## A comparison of band gap and formation energy among crystals of three elements

The band gap and formation energy shown below for 11 crystals of three elements were calculated with r2SCAN+rVV10, with every run done in VASP 6.6.1.

```
crystal,band gap (eV),formation energy (eV/atom)
AlCuO2 (R-3m),2.3,-2.3778
SiGe3O8 (Pmm2),3.0,-2.1763
ZnMoO4 (C2/c),3.0,-2.0196
Bi2SeO2 (I4/mmm),0.8,-1.1602
Na2Se2S (Cmc2_1),1.0,-0.7894
TiSnTe4 (P3m1),0.0,-0.4521
Sn4TeSe3 (Pm),0.7,-0.4189
ZrZnNi4 (F-43m),0.0,-0.4088
TaSnTe4 (P2/m),0.0,-0.2705
BaMgAl3 (I-4m2),0.0,-0.2319
W4Te7Se (P3m1),0.6,-0.1317
```

In this set, a larger band gap generally comes with a lower formation energy, although the relation is not strict. W4Te7Se goes against the trend when set beside TiSnTe4. Its band gap is larger, 0.6 eV against 0.0 eV, while its formation energy is higher, -0.1317 eV/atom against -0.4521 eV/atom. For the other crystals the mean band gap is 0.3 eV, whereas the 4 crystals that contain oxygen average 2.3 eV.